# Minimum direct gap and minimum optical phonon frequency for a set of crystals that contain selenium

The table below lists 16 crystals that contain selenium with their minimum direct gap and minimum optical phonon frequency, all calculated with PBE in GPAW 26.7.0.

| crystal | minimum direct gap (eV) | min. optical phonon at Γ (cm⁻¹) |
|---|---|---|
| HgAl2Se4 (spinel) | 0.46 | 50.6 |
| BaAg2Se2 (I4/mmm) | 0.64 | 44.6 |
| ZrSe2 (I-42d) | 1.99 | 42.1 |
| SiSe2 (I-42d) | 2.49 | 62.1 |
| Cd2SeS (Pmn2_1) | 0.65 | 40.3 |
| Bi2SeO2 (I4/mmm) | 1.33 | 23.2 |
| ZrSe2 (P4_2/nmc) | 0.54 | -49.4 |
| Zn2SeS (P6_3mc) | 1.38 | 44.3 |
| ZnIn2Se4 (I-4) | 0.99 | 65.5 |
| KNbSe2 (P6_3/mmc) | 1.11 | 37.6 |
| ScCuSeO (Pmm2) | 0.34 | 75.2 |
| ZnSe (P6_422) | 0.53 | 49.4 |
| CsRbLu2Se4 (C2/m) | 2.02 | 51.6 |
| CaTiSeO2 (P4/mmm) | 1.15 | -321.5 |
| Ge2Sn2Te3Se (Cm) | 0.45 | 37.4 |
| Pb2TeSe (P-4m2) | 0.82 | 13.8 |

The minimum optical phonon frequency is highest for ScCuSeO (75.2 cm⁻¹) and lowest for CaTiSeO2 (-321.5 cm⁻¹). For this set of crystals, knowing the minimum optical phonon frequency tells us little about the minimum direct gap. Among the 3 crystals that contain oxygen, the mean minimum optical phonon frequency comes to -74.4 cm⁻¹. The other crystals reach a mean of 37.7 cm⁻¹. Keep in mind when reading the phonon table that a negative frequency is really an imaginary one, and it signals that this form of the structure is not stable.